This table holds the band gap, ionisation energy and electron affinity of 14 films with (100) faces. The numbers come from HSE06@PBE calculations run in GPAW. We did not relax the structures with the same method. The relaxation was done before, with PBEsol.

| crystal | crystal structure | film | band gap (eV) | ionisation energy (eV) | electron affinity (eV) |
|---|---|---|---|---|---|
| ZrO2(100) | Pca2_1 | 7.9 Å | 5.497 | 8.54 | 3.04 |
| SrCa2F6(100) | I4/mmm | 5.9 Å | 7.272 | 8.18 | 0.91 |
| Al2InP3(100) | I-4m2 | 7.9 Å | 1.980 | 5.95 | 3.97 |
| Te8S(100) | C2 | 14.7 Å | 0.925 | 4.89 | 3.97 |
| YAgTe2(100) | P-42_1m | 6.9 Å | 2.077 | 5.79 | 3.72 |
| NbAlO4(100) | C2/m | 5.8 Å | 5.796 | 8.82 | 3.02 |
| SiGe(100) | Imm2 | 5.9 Å, H-capped | 2.190 | 5.11 | 2.92 |
| Li3SbO4(100) | I4/mmm | 10.4 Å | 3.466 | 7.15 | 3.68 |
| Rb2S3(100) | Cmc2_1 | 14.7 Å | 2.436 | 5.19 | 2.76 |
| Ga2AsP(100) | P-4m2 | 17.7 Å | 1.553 | 5.42 | 3.87 |
| Al5As2P3(100) | Imm2 | 7.9 Å | 2.013 | 6.06 | 4.04 |
| ZnO(100) | P4_2/mnm | 5.5 Å | 3.230 | 6.96 | 3.73 |
| MgSiO3(100) | C2/m | 5.2 Å | 4.742 | 7.74 | 3.00 |
| Zn2CdTe3(100) | I-4m2 | 8.8 Å | 2.421 | 5.62 | 3.20 |

- Te8S(100) has the smallest band gap of all entries. SrCa2F6(100) has the largest band gap.
- Compare the band gap and ionisation energy columns. Mostly, where the band gap is larger, the ionisation energy is higher too.
- Compare Rb2S3(100) (band gap 2.436 eV, ionisation energy 5.19 eV) with Al2InP3(100) (band gap 1.980 eV, ionisation energy 5.95 eV). Rb2S3(100) has the larger band gap, yet the lower ionisation energy.
- Split the table into two groups. The 5 crystals that contain oxygen have a mean band gap of 4.546 eV. The rest have a mean of 2.541 eV.